SIESTA 5.4.2 calculations at the PBE+D3 level gave the effective electron mass, density and volume per atom of 8 crystals of space group P3m1 shown in the table.

```
crystal     electron mass (mₑ)  density (g/cm³)  volume per atom (Å³)
MgZnO2                   0.248            4.140                 12.20
Ga4TeSe2S                0.113            4.754                 26.05
HgPbSe2                  0.165            6.928                 33.90
MgZnPI                   0.207            3.619                 28.39
Cd5SnSe4S2               0.154            5.155                 28.48
Cd2PbTe3                 0.199            5.764                 39.12
ZnPbTe2                  0.631            5.924                 36.98
MgCd5Se4S2               0.118            4.997                 26.76
```

- The volume per atom and the density tend to increase together: crystals with a larger volume per atom mostly have a higher density.
- One exception is MgZnPI. Its volume per atom is larger than that of Ga4TeSe2S (28.39 Å³ against 26.05 Å³), but its density, 3.619 g/cm³, is lower than that of Ga4TeSe2S, 4.754 g/cm³.
- The relation used here is that density is the mean atomic mass divided by the volume per atom, times 1.6605 when the mass is in u, the volume in Å³ and the density in g/cm³.
- For the 3 crystals that contain lead, the mean volume per atom is 36.67 Å³. The rest have a mean of 24.38 Å³.
- Although MgZnPI and Cd5SnSe4S2 are close in volume per atom, at 28.39 Å³ and 28.48 Å³, their density values of 3.619 g/cm³ and 5.155 g/cm³ are clearly different.